**Comparison of density, electron mean free path at 300 K and phonon-limited resistivity at 300 K across crystals that contain carbon**

The table below lists the density, electron mean free path at 300 K and phonon-limited resistivity at 300 K of 9 crystals that contain carbon, as calculated with r2SCAN in the unnamed plane-wave code.

```
crystal	density (g/cm³)	electron mean free path at 300 K (nm)	resistivity from phonons at 300 K (μΩ cm)
Ta6CN2 (P-31m)	15.451	6.6	28
Hf2RuC (P6_3/mmc)	12.924	3.6	33
Mo2C (P-31m)	9.073	2.2	49
Ti2TaC3 (Immm)	8.257	7.5	16
Zr2PC (P-3m1)	5.945	1.7	112
V4C3 (Cmmm)	5.769	4.0	30
AlMoC2 (P-6m2)	5.310	15.0	11
Ti4C3O (Cmmm)	5.045	7.8	16
Ti4C3 (Cmmm)	4.690	6.9	26
```

At one end of the range lies Zr2PC, whose phonon-limited resistivity at 300 K of 112 μΩ cm is the highest in the table. At the other end lies AlMoC2, with 11 μΩ cm. If the crystals are compared pairwise, the one with the higher phonon-limited resistivity at 300 K mostly has the shorter electron mean free path at 300 K.